This memo reports electronic permittivity and minimum direct gap for 9 crystals of three elements. All values come from LDA calculations in Quantum ESPRESSO. The crystal structures come from an earlier relaxation with PBE.

| crystal | structure | electronic relative permittivity | minimum direct gap (eV) |
|---|---|---|---|
| Cs2PtBr6 | Fm-3m | 3.62 | 1.309 |
| Cs2PdCl6 | Fm-3m | 3.23 | 1.363 |
| CaHCl | P6_3/mmc | 3.90 | 3.369 |
| CaHBr | P6_3/mmc | 4.36 | 3.192 |
| RbBrO3 | R3m | 2.75 | 3.933 |
| SrTiO3 | cubic perovskite | 6.35 | 2.133 |
| GaAlP2 | P-4m2 | 9.80 | 1.558 |
| ScAlN2 | P3m1 | 5.94 | 3.068 |
| CaHI | P6_3/mmc | 5.20 | 3.139 |

The minimum direct gap gives no useful indication of the electronic permittivity here. GaAlP2 tops the table in electronic permittivity with 9.80. RbBrO3 sits at the bottom with 2.75.